### A table of potassium-doped crystals: change in volume per atom and distance to the site's neighbours

The table brings together 9 potassium-doped crystals and their change in volume per atom and distance to the site's neighbours, every figure the result of a calculation with PET-OMat-S, run in UPET.

| crystal | crystal structure | defect | change in volume (%) | mean distance to neighbours (Å) |
|---|---|---|---|---|
| Th3Na | Cu3Au type | K-doped, cell of 32 atoms | 0.9 | 3.6228 |
| BaCaAl8 | Cmmm | K-doped, cell of 40 atoms | -0.5 | 3.4987 |
| Ca5P8 | C2/m | K-doped, cell of 26 atoms | 1.9 | 3.1774 |
| Na2PS3 | C2/m | K-doped, cell of 36 atoms | 3.0 | 3.1011 |
| BaF2 | fluorite | K-doped, cell of 24 atoms | 0.7 | 2.8223 |
| LiNbO3 | R3c | K-doped, cell of 40 atoms | 5.2 | 2.5550 |
| NaF | rock salt | K-doped, cell of 32 atoms | 3.7 | 2.5130 |
| Na4LiF5 | R-3m | K-doped, cell of 30 atoms | 4.0 | 2.5103 |
| MoN | P6_3mc | K-doped, cell of 32 atoms | 3.0 | 2.3636 |

The distance to the site's neighbours spans the range from 2.3636 Å for K-doped MoN to 3.6228 Å for K-doped Th3Na. Where the change in volume per atom is larger, the distance to the site's neighbours is usually smaller. The comparison of K-doped LiNbO3 with K-doped MoN goes against the trend. With 5.2 % to 3.0 %, K-doped LiNbO3 has the larger change in volume per atom, but with 2.5550 Å to 2.3636 Å, its distance to the site's neighbours is the larger of the two. Those 3 crystals that contain fluorine come out at 2.6152 Å for the mean distance to the site's neighbours, and the remaining crystals at 3.0531 Å.